Calculated change in volume per atom and density of states near the Fermi level for point defects in crystals that contain zirconium

This table holds calculated change in volume per atom and density of states near the Fermi level for 10 point defects in crystals that contain zirconium. The method is PBEsol, and the program is the unnamed code.

```json
[
  {"crystal": "ZrB2", "crystal structure": "P6/mmm", "defect": "V-doped, cell of 24 atoms", "change in volume (%)": -2.7, "DOS within 0.4 eV of the Fermi level (states/eV per atom)": 0.2},
  {"crystal": "ZrHfSi2", "crystal structure": "P2_1/m", "defect": "Ga-doped, cell of 32 atoms", "change in volume (%)": 0.5, "DOS within 0.4 eV of the Fermi level (states/eV per atom)": 0.3},
  {"crystal": "Zr5HfN6", "crystal structure": "C2/m", "defect": "8.33% F", "change in volume (%)": 1.3, "DOS within 0.4 eV of the Fermi level (states/eV per atom)": 0.3},
  {"crystal": "Zr5Sn2C3", "crystal structure": "R-3m", "defect": "S-doped, cell of 30 atoms", "change in volume (%)": 1.8, "DOS within 0.4 eV of the Fermi level (states/eV per atom)": 0.4},
  {"crystal": "ZrHf4Ti2IrSi8", "crystal structure": "Pm", "defect": "25% Na", "change in volume (%)": 1.2, "DOS within 0.4 eV of the Fermi level (states/eV per atom)": 0.4},
  {"crystal": "ZrRu", "crystal structure": "CsCl type", "defect": "Pd-doped, cell of 32 atoms", "change in volume (%)": 0.4, "DOS within 0.4 eV of the Fermi level (states/eV per atom)": 0.4},
  {"crystal": "Zr3InN2", "crystal structure": "P6_3/mmc", "defect": "S-doped, cell of 36 atoms", "change in volume (%)": 2.1, "DOS within 0.4 eV of the Fermi level (states/eV per atom)": 0.4},
  {"crystal": "ZrNi2Si2", "crystal structure": "I4/mmm", "defect": "10% Ga", "change in volume (%)": 0.8, "DOS within 0.4 eV of the Fermi level (states/eV per atom)": 0.6},
  {"crystal": "ZrTi2Ga4", "crystal structure": "I4/mmm", "defect": "Hf-doped, cell of 28 atoms", "change in volume (%)": -0.2, "DOS within 0.4 eV of the Fermi level (states/eV per atom)": 0.7},
  {"crystal": "Zr2Ga", "crystal structure": "I4/mcm", "defect": "12.5% Ge", "change in volume (%)": -0.2, "DOS within 0.4 eV of the Fermi level (states/eV per atom)": 0.9}
]
```

The density of states near the Fermi level ranges from 0.2 states/eV per atom for V-doped ZrB2 up to 0.9 states/eV per atom for Zr2Ga with 12.5% Ge. No clear link between the density of states near the Fermi level and the change in volume per atom shows up in these rows. Split the table: 3 crystals contain hafnium. Their mean density of states near the Fermi level is 0.3 states/eV per atom, against 0.5 states/eV per atom for the rest.